### Crystals of four elements: density, longitudinal speed of sound, shear modulus and transverse speed of sound

The values in the table are computed ones: the density, longitudinal speed of sound, shear modulus and transverse speed of sound of 10 crystals of four elements, from PET-OMat-S runs in UPET 0.3.1.

```
crystal,density (g/cm³),longitudinal speed of sound (km/s),shear modulus (GPa),transverse speed of sound (km/s)
CsSnI2Br (P4/mmm),4.142,2.58,7.66,1.36
NaAlHg2S4 (I-42m),4.802,3.61,13.23,1.66
Mg8Te3Se4S (P3m1),3.301,4.19,13.43,2.02
CoNiPtSi6 (Imm2),6.327,5.90,42.92,2.59
CoPdRu2Si8 (P2/m),5.497,6.09,38.16,2.63
NbAlRhRu (P4mm),9.034,5.78,72.31,2.83
Zr3Co3SiGe2 (P-6),7.505,5.80,72.49,3.11
Al2RuBiO6 (R3),7.092,6.08,75.21,3.23
ZrHf2Cr3N6 (Amm2),8.977,6.39,112.58,3.54
Mg2SiGeO6 (R3),4.255,8.58,103.55,4.93
```

The longitudinal speed of sound spans the range from 2.58 km/s for CsSnI2Br to 8.58 km/s for Mg2SiGeO6. The longitudinal speed of sound and the transverse speed of sound broadly move together here. Where the longitudinal speed of sound is higher, the transverse speed of sound is mostly higher too. The tendency does not hold for CoNiPtSi6 and NbAlRhRu. The longitudinal speed of sound of CoNiPtSi6 is higher, 5.90 km/s compared with 5.78 km/s, but its transverse speed of sound, 2.59 km/s, is lower than that of NbAlRhRu, 2.83 km/s. If we split the table into the 4 crystals that contain silicon and the rest, the mean longitudinal speed of sound comes out at 6.59 km/s and 4.77 km/s respectively.